**Calculated transverse speed of sound and mean nearest-neighbour distance for a set of crystals of three elements**

The following table reports calculated values of the transverse speed of sound and mean nearest-neighbour distance for 9 crystals of three elements, obtained at the PET-OMAD-S level in UPET 0.3.1. The mean atomic mass requires no calculation, since it is fixed by the formula of each crystal.

| crystal | structure | transverse speed of sound (km/s) | mean nearest-neighbour distance (Å) | mean atomic mass (u) |
|---|---|---|---|---|
| Si4SnC5 | I-4m2 | 5.88 | 1.9226 | 29.1 |
| Sc5InN6 | P-3m1 | 5.09 | 2.2402 | 35.3 |
| Si22GeSn | P1 | 4.15 | 2.3569 | 33.7 |
| MgZnCu6 | P4/mmm | 2.50 | 2.5543 | 58.9 |
| Nb4SeS3 | P-6m2 | 3.18 | 2.5131 | 68.3 |
| Nb6GaSb | P-4m2 | 2.71 | 2.6424 | 93.6 |
| In5Sb4P | R3m | 1.91 | 2.7338 | 109.2 |
| Ti2TaB6 | R-3m | 5.67 | 1.9558 | 37.9 |
| HfSiO4 | I4_1/amd | 3.92 | 1.7107 | 45.1 |

The transverse speed of sound spans the range from 1.91 km/s for In5Sb4P to 5.88 km/s for Si4SnC5. The data suggest that the mean atomic mass is generally lower in crystals whose transverse speed of sound is higher. One departure from the trend concerns Ti2TaB6 and Si22GeSn. Although the transverse speed of sound of Ti2TaB6 is higher, at 5.67 km/s compared with 4.15 km/s, its mean atomic mass is higher, 37.9 u against 33.7 u.